The mean nearest-neighbour distance and maximum atomic spin moment of 9 films with (001) faces were obtained from PBE calculations performed with Quantum ESPRESSO and are collected in the table.

| crystal | crystal structure | film | mean nearest-neighbour distance (Å) | max. spin moment of an atom (μB) |
|---|---|---|---|---|
| CoPd(001) | Fd-3m | 7.5 Å | 2.476 | 2.0 |
| Ni3Pd2(001) | Immm | 13.5 Å | 2.498 | 0.8 |
| Co5Ru(001) | P2/m | 18.6 Å | 2.485 | 1.9 |
| Ni3Pt(001) | C2/c | 7.3 Å | 2.482 | 0.8 |
| Co3Se4(001) | C2/m | 10.7 Å | 2.312 | 0.9 |
| Co(001) | fcc | 3.5 Å | 2.373 | 1.8 |
| Ni2Pt3(001) | – | 10 Å, Ni at the surface | 2.596 | 1.0 |
| KMnS2(001) | C2/c | 7.3 Å | 2.455 | 2.7 |
| MnS(001) | rock salt | 20.4 Å | 2.523 | 4.1 |

The largest mean nearest-neighbour distance in the table is found for Ni2Pt3(001) (2.596 Å), and the smallest for Co3Se4(001) (2.312 Å). No clear relation between the mean nearest-neighbour distance and the maximum atomic spin moment is apparent in this table.